# Crystals of space group P-3m1: effective hole mass and band gap

The table lists the effective hole mass and band gap of 12 crystals of space group P-3m1. All values were calculated with PBE in VASP 6.6.1.

| crystal | hole mass (mₑ) | band gap (eV) |
|---|---|---|
| Ca2PbCl6 | 1.3 | 4.0 |
| Ba2MgCl6 | 4.1 | 3.7 |
| LaLuSc2O6 | 1.9 | 3.1 |
| RbAgCl2 | 1.7 | 2.5 |
| Gd2SeO2 | 0.6 | 1.3 |
| As2O3 | 0.9 | 0.8 |
| NaLiAg2Te2 | 0.2 | 0.5 |
| Cs2HfWCl6 | 1.2 | 0.5 |
| SrZn2N2 | 0.2 | 0.4 |
| Si3Ge | 0.2 | 0.4 |
| K2ZrWCl6 | 0.3 | 0.4 |
| Sb2O3 | 0.9 | 0.4 |

In most pairs of crystals, the one with the larger band gap also has the larger effective hole mass. Not every crystal fits. NaLiAg2Te2 has the larger band gap (0.5 eV, against 0.4 eV for Sb2O3) but the smaller effective hole mass (0.2 mₑ, against 0.9 mₑ). Taken as a group, the 5 crystals that contain chlorine have a mean effective hole mass of 1.7 mₑ. The remaining crystals have a mean of 0.7 mₑ.

Band gaps from PBE usually fall short of measured values.